Values for mean nearest-neighbour distance and density of 7 crystals of space group C2/m come from MACE-MPA-0 calculations run in MACE. Mean atomic mass comes straight from the formula, not from the calculations.

| crystal | mean atomic mass (u) | mean nearest-neighbour distance (Å) | density (g/cm³) |
|---|---|---|---|
| W4Mo | 166 | 2.744 | 17.3 |
| Hf5N5O2 | 83 | 2.167 | 11.8 |
| BaSrGa8 | 78 | 2.791 | 5.8 |
| ZrTiS4 | 45 | 2.397 | 3.3 |
| Sc2InCu3O6 | 41 | 1.926 | 5.0 |
| TiAl | 37 | 2.780 | 3.8 |
| Sc5B2N7 | 25 | 1.830 | 3.6 |

Where the density is higher, the mean atomic mass is mostly higher as well. TiAl and ZrTiS4 go against this: TiAl has the higher density (3.8 g/cm³ vs 3.3 g/cm³), yet its mean atomic mass is lower (37 u vs 45 u).

ZrTiS4 is less dense than TiAl even though its atoms are heavier, because they take up more room: 22.443 Å³ per atom against 16.199 Å³. Density is mean atomic mass over volume per atom, so the larger volume outweighs the extra mass. The density ranges from 3.3 g/cm³ for ZrTiS4 to 17.3 g/cm³ for W4Mo.